### Distance to the site's neighbours and change in volume per atom for a set of chlorine-doped crystals

I ran GFN1-xTB calculations in tblite for 10 chlorine-doped crystals, and the table below gives the distance to the site's neighbours and change in volume per atom that came out of them.

```
crystal  crystal structure                                                                defect  mean distance to neighbours (Å)  change in volume (%)
Ti3CN2               P-3m1                                            Cl-doped, cell of 24 atoms                           2.3314                   5.4
Mo6SnS8                R-3                                            Cl-doped, cell of 30 atoms                           2.6631                   1.0
BN             zinc blende                                            Cl-doped, cell of 32 atoms                           2.0903                   8.3
TiS                WC type                                            Cl-doped, cell of 54 atoms                           2.8235                   3.0
MoS2              P6_3/mmc  Cl-doped, +1.5% biaxial strain in the (0001) plane, cell of 24 atoms                           2.8636                   3.4
WMoSe4               P-3m1                                            Cl-doped, cell of 36 atoms                           2.8454                   0.4
Ti4C3N                R-3m                                            Cl-doped, cell of 32 atoms                           2.3260                   3.9
RuO2                  Pa-3                                            Cl-doped, cell of 24 atoms                           2.2686                   6.3
TiN              NiAs type                                            Cl-doped, cell of 36 atoms                           2.2908                   3.5
W2SeS3                P3m1                                            Cl-doped, cell of 24 atoms                           2.6502                   0.5
```

The change in volume per atom and the distance to the site's neighbours broadly run against each other here, so that a larger change in volume per atom usually comes with a smaller distance to the site's neighbours. Cl-doped MoS2 and Cl-doped W2SeS3 go against the trend. With a change in volume per atom of 3.4 %, Cl-doped MoS2 lies above Cl-doped W2SeS3 at 0.5 %, while its distance to the site's neighbours is larger, at 2.8636 Å against 2.6502 Å. A further case is Cl-doped Ti3CN2 set against Cl-doped TiN. Even though the change in volume per atom of Cl-doped Ti3CN2 (5.4 %) is larger than that of Cl-doped TiN (3.5 %), its distance to the site's neighbours is larger, at 2.3314 Å compared with 2.2908 Å for Cl-doped TiN. The mean change in volume per atom is 5.3 % for the 4 crystals that contain nitrogen and 2.4 % for all the others. No crystal in the table has a change in volume per atom above that of Cl-doped BN, which is 8.3 %, or below that of Cl-doped WMoSe4, which is 0.4 %.